## Computed values of lattice parameter b, density and mean nearest-neighbour distance for crystals of space group P2/m

The following table contains lattice parameter b, density and mean nearest-neighbour distance for 12 crystals of space group P2/m. The values were calculated with SIESTA 5.4.2 at the vdW-DF-cx level. Unlike the other values, the mean atomic mass follows from the chemical formula.

```
crystal	b (Å)	density (g/cm³)	mean atomic mass (u)	mean nearest-neighbour distance (Å)
Ti2TaNbN4	3.04	8.79	53.2	2.134
Hf5TiN6	3.17	12.61	85.4	2.225
YSc2AlN4	3.19	4.71	32.7	2.223
ZrHf5N6	3.20	12.73	89.0	2.250
VPtSe4	3.59	7.42	93.7	2.530
NbPtSe4	3.64	7.51	100.6	2.575
TaPtSe4	3.64	8.57	115.3	2.576
VCrTe4	3.73	6.62	102.2	2.705
SnSeS	3.80	5.25	76.6	2.668
HfTeSe	3.80	7.89	128.4	2.736
Pb8SeS7	4.23	7.60	122.6	2.981
Cu3AuSn4	4.26	8.94	107.8	2.637
```

The highest density in the table is found for ZrHf5N6 (12.73 g/cm³), the lowest for YSc2AlN4 (4.71 g/cm³). The mean nearest-neighbour distance and the density do not appear to be related in any clear way here. Averaged over the 3 crystals that contain hafnium, the density is 11.08 g/cm³. For the other crystals the average is 7.27 g/cm³. When one element is replaced by its heavier group homologues, as in VPtSe4 7.42 g/cm³, NbPtSe4 7.51 g/cm³, TaPtSe4 8.57 g/cm³, the density is found to increase at each step. Although SnSeS and Cu3AuSn4 have almost equal mean nearest-neighbour distances, 2.668 Å and 2.637 Å, their densities are clearly different, at 5.25 g/cm³ and 8.94 g/cm³.